## Crystals of space group P3m1 that contain sulfur, minimum direct gaps

Below are minimum direct gaps for 19 crystals of space group P3m1 that contain sulfur. The values were computed with PBE, using GPAW. The crystal structures were relaxed beforehand with PBEsol. The mean atomic mass is not a calculated result. It follows from the formula.

| crystal | minimum direct gap (eV) | mean atomic mass (u) |
|---|---|---|
| Pb4TeSe2S | 1.0 | 143.30 |
| GePb2Te2S | 0.5 | 129.05 |
| Mg3HgTe2S2 | 0.3 | 74.10 |
| Zn2CdHgS4 | 0.8 | 71.50 |
| BeCd3Se2S2 | 1.0 | 71.04 |
| Mg2Zn4Te3S3 | 0.7 | 65.76 |
| LaYS3 | 2.1 | 64.80 |
| MgZnHgS3 | 1.0 | 64.41 |
| MgZn5Te2S4 | 0.2 | 61.22 |
| Mg3Cd3TeS5 | 0.3 | 58.17 |
| MgZn2TeS2 | 0.6 | 57.80 |
| Zn3Be3Se5S | 2.1 | 54.17 |
| MgZnSeS | 2.0 | 50.18 |
| ZnS | 2.2 | 48.72 |
| MgZn5S6 | 2.3 | 45.30 |
| Mg5Cd3S8 | 1.8 | 44.70 |
| Mg3Zn2CdS6 | 2.0 | 42.37 |
| Mg4CdS5 | 2.2 | 36.99 |
| Mg3SeS2 | 2.8 | 36.00 |

Of the crystals listed, Mg3SeS2 has the largest minimum direct gap and MgZn5Te2S4 the smallest. Minimum direct gap and mean atomic mass tend to move in opposite directions: where minimum direct gap is larger, mean atomic mass is mostly lower. Compare Pb4TeSe2S and MgZn5Te2S4: minimum direct gap 1.0 eV against 0.2 eV, mean atomic mass 143.30 u against 61.22 u. Here the larger minimum direct gap comes with a mean atomic mass that is higher.